Table of density and lattice parameter a for crystals of space group I4/mcm that contain oxygen

For 11 crystals of space group I4/mcm that contain oxygen, density and lattice parameter a were computed using rigid-ion Morse in LAMMPS, and the results are collected below.

\begin{tabular}{lrr}
\hline
crystal & density (g/cm³) & a (Å) \\
\hline
CaTiO3 & 4.00 & 5.408 \\
MgZrO3 & 4.23 & 5.633 \\
CaZrO3 & 4.46 & 5.693 \\
ZrZnO3 & 5.27 & 5.642 \\
MgSnO3 & 5.32 & 5.536 \\
SrZrO3 & 5.34 & 5.815 \\
CaSnO3 & 5.47 & 5.592 \\
Ba3TiO5 & 5.53 & 7.374 \\
Ba3SiO5 & 5.65 & 7.351 \\
BaZrO3 & 6.21 & 5.935 \\
SrSnO3 & 6.31 & 5.726 \\
\hline
\end{tabular}

Crystals with a higher density mostly have a larger lattice parameter a as well, though not in every case. Compare CaSnO3 with CaZrO3. The density of CaSnO3 is 5.47 g/cm³, that of CaZrO3 4.46 g/cm³, and yet the lattice parameter a of CaSnO3 (5.592 Å) is smaller than that of CaZrO3 (5.693 Å).

The 3 crystals that contain calcium have a mean density of 4.64 g/cm³. The others average 5.48 g/cm³. Down one group of the periodic table the density goes up step by step: MgSnO3 5.32 g/cm³, CaSnO3 5.47 g/cm³, SrSnO3 6.31 g/cm³. The density ranges from 4.00 g/cm³ for CaTiO3 to 6.31 g/cm³ for SrSnO3.